## Computed maximum shift of a host atom and density of states near the Fermi level for point defects in crystals that contain nitrogen

The table lists the maximum shift of a host atom and density of states near the Fermi level of 13 point defects in crystals that contain nitrogen, which we calculate with PBEsol in Quantum ESPRESSO.

```json
[
  {"crystal": "Hf4CN3", "crystal structure": "Cmmm", "defect": "Hf vacancy (next to 1 C and 5 N), cell of 31 atoms", "max. shift of a host atom (Å)": 0.12, "DOS within 0.4 eV of the Fermi level (states/eV per atom)": 0.210},
  {"crystal": "ZrTaNb2N4", "crystal structure": "P-6m2", "defect": "Zr-on-Nb antisite, cell of 32 atoms", "max. shift of a host atom (Å)": 0.04, "DOS within 0.4 eV of the Fermi level (states/eV per atom)": 0.267},
  {"crystal": "Ti5CN4", "crystal structure": "C2/m", "defect": "Ti vacancy (next to 2 C and 4 N), cell of 29 atoms", "max. shift of a host atom (Å)": 0.10, "DOS within 0.4 eV of the Fermi level (states/eV per atom)": 0.292},
  {"crystal": "ZrHfN2", "crystal structure": "P4/mmm", "defect": "Zr-on-Hf antisite, cell of 32 atoms", "max. shift of a host atom (Å)": 0.04, "DOS within 0.4 eV of the Fermi level (states/eV per atom)": 0.299},
  {"crystal": "ZrTiCN", "crystal structure": "R3m", "defect": "Ti-on-Zr antisite, cell of 28 atoms", "max. shift of a host atom (Å)": 0.07, "DOS within 0.4 eV of the Fermi level (states/eV per atom)": 0.303},
  {"crystal": "ZrN", "crystal structure": "rock salt", "defect": "O interstitial, cell of 33 atoms", "max. shift of a host atom (Å)": 0.28, "DOS within 0.4 eV of the Fermi level (states/eV per atom)": 0.320},
  {"crystal": "Ti2CN", "crystal structure": "R-3m", "defect": "N-on-C antisite, cell of 28 atoms", "max. shift of a host atom (Å)": 0.01, "DOS within 0.4 eV of the Fermi level (states/eV per atom)": 0.321},
  {"crystal": "Zr2Ti2CN3", "crystal structure": "R3m", "defect": "Zr-on-Ti antisite (next to 3 C and 3 N), cell of 32 atoms", "max. shift of a host atom (Å)": 0.06, "DOS within 0.4 eV of the Fermi level (states/eV per atom)": 0.324},
  {"crystal": "TaNbCN", "crystal structure": "Amm2", "defect": "Nb vacancy (site 1 of 3), cell of 23 atoms", "max. shift of a host atom (Å)": 0.15, "DOS within 0.4 eV of the Fermi level (states/eV per atom)": 0.337},
  {"crystal": "ZrHf3Ti2N6", "crystal structure": "P2/m", "defect": "Zr-on-Hf antisite (site 1 of 2), cell of 24 atoms", "max. shift of a host atom (Å)": 0.03, "DOS within 0.4 eV of the Fermi level (states/eV per atom)": 0.363},
  {"crystal": "CrMoN2", "crystal structure": "P3m1", "defect": "N vacancy (site 4 of 4), cell of 31 atoms", "max. shift of a host atom (Å)": 0.12, "DOS within 0.4 eV of the Fermi level (states/eV per atom)": 0.542},
  {"crystal": "Nb6CN2", "crystal structure": "P-3m1", "defect": "N vacancy, cell of 35 atoms", "max. shift of a host atom (Å)": 0.03, "DOS within 0.4 eV of the Fermi level (states/eV per atom)": 0.543},
  {"crystal": "TiMoN2", "crystal structure": "P6_3/mmc", "defect": "Mo vacancy, cell of 31 atoms", "max. shift of a host atom (Å)": 0.17, "DOS within 0.4 eV of the Fermi level (states/eV per atom)": 0.586}
]
```

With 0.28 Å, the O interstitial in ZrN tops the table in maximum shift of a host atom, and the N-on-C antisite in Ti2CN comes last with 0.01 Å. We find no clear connection between the maximum shift of a host atom and the density of states near the Fermi level of these crystals.